## Density of states at the Fermi level and Fermi velocity in crystals that contain palladium, calculated values

The table holds 6 crystals that contain palladium. It lists their density of states at the Fermi level and Fermi velocity. VASP 6.6.1 was used to compute these with PBE. The geometry of each crystal was first relaxed with PBEsol.

```json
[
  {"crystal": "PdSi", "structure": "zinc blende", "DOS at the Fermi level (states/eV per atom)": 0.438, "mean Fermi velocity (×10⁵ m/s)": 9.85},
  {"crystal": "PdPtGe2", "structure": "P4mm", "DOS at the Fermi level (states/eV per atom)": 0.160, "mean Fermi velocity (×10⁵ m/s)": 9.48},
  {"crystal": "NiPdGe2", "structure": "P4mm", "DOS at the Fermi level (states/eV per atom)": 0.296, "mean Fermi velocity (×10⁵ m/s)": 6.58},
  {"crystal": "TiPdGe2", "structure": "Pmm2", "DOS at the Fermi level (states/eV per atom)": 0.623, "mean Fermi velocity (×10⁵ m/s)": 3.65},
  {"crystal": "Mn2FePd", "structure": "P4/mmm", "DOS at the Fermi level (states/eV per atom)": 0.695, "mean Fermi velocity (×10⁵ m/s)": 2.83},
  {"crystal": "CoPdGe2", "structure": "Pmm2", "DOS at the Fermi level (states/eV per atom)": 0.641, "mean Fermi velocity (×10⁵ m/s)": 2.87}
]
```

The Fermi velocity mostly falls as the density of states at the Fermi level grows. A few crystals may break this pattern. PdSi and PdPtGe2 go against this tendency. PdSi has the higher density of states at the Fermi level, 0.438 states/eV per atom against 0.160 states/eV per atom. Yet its Fermi velocity is higher, 9.85 ×10⁵ m/s against 9.48 ×10⁵ m/s. PdSi has the highest Fermi velocity in the table, at 9.85 ×10⁵ m/s. Mn2FePd has the lowest, at 2.83 ×10⁵ m/s.